Crystals that contain platinum: volume per atom, density of states near the Fermi level and Fermi velocity

The table lists the volume per atom, density of states near the Fermi level and Fermi velocity of 6 crystals that contain platinum, calculated with PBEsol in VASP 6.6.1.

| crystal | structure | volume per atom (Å³) | DOS within 0.2 eV of the Fermi level (states/eV per atom) | mean Fermi velocity (×10⁵ m/s) |
|---|---|---|---|---|
| FeNi2Pt | Pmmm | 11.94 | 1.08 | 2.613 |
| FeNi2Pt | R-3m | 12.08 | 1.05 | 3.249 |
| Mn2NiPt | Pmmm | 13.20 | 0.59 | 4.013 |
| LaPt3 | Cu3Au type | 18.08 | 0.61 | 4.353 |
| ZnPt | R-3m | 14.35 | 0.52 | 6.797 |
| ZnAl2Pt | P-3m1 | 17.30 | 0.45 | 8.315 |

Of all entries, LaPt3 has the largest volume per atom (18.08 Å³) and FeNi2Pt (Pmmm) the smallest volume per atom (11.94 Å³). A larger volume per atom tends to go with a higher Fermi velocity. LaPt3 goes against this: its volume per atom is larger than that of ZnPt (18.08 Å³ against 14.35 Å³), yet its Fermi velocity is lower (4.353 ×10⁵ m/s against 6.797 ×10⁵ m/s). Of the crystals, 3 contain nickel. Their mean volume per atom is 12.41 Å³, against 16.58 Å³ for the others.